Below are the linear thermal expansion coefficient at 300 K, transverse speed of sound, Grüneisen parameter and volume per atom of 6 crystals of the Cu3Au type that contain yttrium. They were calculated with VASP, using PBEsol.

| crystal | linear thermal expansion at 300 K (×10⁻⁶/K) | transverse speed of sound (km/s) | Grüneisen parameter at 300 K | volume per atom (Å³) |
|---|---|---|---|---|
| YPd3 | 11.8 | 2.5 | 2.14 | 16.7 |
| YPt3 | 9.7 | 2.3 | 2.34 | 16.8 |
| YIn3 | 17.4 | 2.0 | 1.91 | 23.8 |
| YSn3 | 18.7 | 1.7 | 2.22 | 25.1 |
| YPb3 | 19.7 | 1.1 | 2.23 | 27.8 |
| LaY3 | 8.9 | 1.9 | 0.77 | 31.8 |

LaY3 had the largest volume per atom in the table (31.8 Å³), and YPd3 had the smallest volume per atom (16.7 Å³). Crystals with a larger volume per atom mostly had a lower transverse speed of sound. LaY3 and YSn3 did not follow this tendency. LaY3 had the larger volume per atom of the two (31.8 Å³ against 25.1 Å³), but its transverse speed of sound of 1.9 km/s was higher than the 1.7 km/s of YSn3.